Let me start with what is in the table: 9 crystals of space group R3m that contain chlorine and their lattice parameter c and Fermi velocity, each value from a VASP calculation with PBE.

\begin{tabular}{lrr}
\hline
crystal & c (Å) & mean Fermi velocity (×10⁵ m/s) \\
\hline
BaHfCCl & 22.764 & 4.93 \\
Hg2AsCl & 21.700 & 2.92 \\
NiAgAsCl & 22.095 & 3.19 \\
Hg2PCl & 21.870 & 3.31 \\
BaHfSiCl & 22.489 & 3.98 \\
MnCdAsCl & 21.160 & 2.74 \\
Hg2BiCl & 21.460 & 3.35 \\
Hg2SbCl & 21.615 & 3.33 \\
BaHfGeCl & 22.004 & 3.44 \\
\hline
\end{tabular}

Nothing in the table has a Fermi velocity above that of BaHfCCl, 4.93 ×10⁵ m/s, or below that of MnCdAsCl, 2.74 ×10⁵ m/s. Broadly, crystals with a higher Fermi velocity also have a larger lattice parameter c, though not every pair follows this. Take Hg2BiCl and NiAgAsCl, though. The Fermi velocity of Hg2BiCl is higher, 3.35 ×10⁵ m/s to 3.19 ×10⁵ m/s, but its lattice parameter c, at 21.460 Å, is smaller than the 22.095 Å of NiAgAsCl. Here is a group trend. Moving one element down its column of the periodic table, the Fermi velocity drops each time: BaHfCCl 4.93 ×10⁵ m/s, BaHfSiCl 3.98 ×10⁵ m/s, BaHfGeCl 3.44 ×10⁵ m/s.